### Crystals of space group C222 that contain oxygen and their calculated band gap and mean nearest-neighbour distance

Let's start with the table. It holds the band gap and mean nearest-neighbour distance of 8 crystals of space group C222 that contain oxygen, all computed with PBEsol in VASP 6.6.1. With PBEsol, calculated band gaps usually come out smaller than the measured values.

\begin{tabular}{lrr}
\hline
crystal & band gap (eV) & mean nearest-neighbour distance (Å) \\
\hline
TiPb2O6 & 1.42 & 1.911 \\
HfW3O8 & 0.00 & 1.981 \\
TiV2RuO8 & 0.00 & 1.906 \\
Ti2TaNbO8 & 0.00 & 1.983 \\
HfVIr2O8 & 0.00 & 1.942 \\
ZrSi3O8 & 4.26 & 1.806 \\
TiGe2O6 & 4.10 & 1.747 \\
TiSn2O6 & 2.89 & 1.861 \\
\hline
\end{tabular}

As a rough pattern, crystals with a larger mean nearest-neighbour distance tend to have a smaller band gap, though not every pair follows it. TiPb2O6 and TiV2RuO8 go against the trend. TiPb2O6 has the larger mean nearest-neighbour distance of the two (1.911 Å versus 1.906 Å), but its band gap of 1.42 eV is larger than the 0.00 eV we get for TiV2RuO8. Here is a nice series: TiGe2O6 4.10 eV, TiSn2O6 2.89 eV, TiPb2O6 1.42 eV. One element moves down its group, and the band gap shrinks with each step.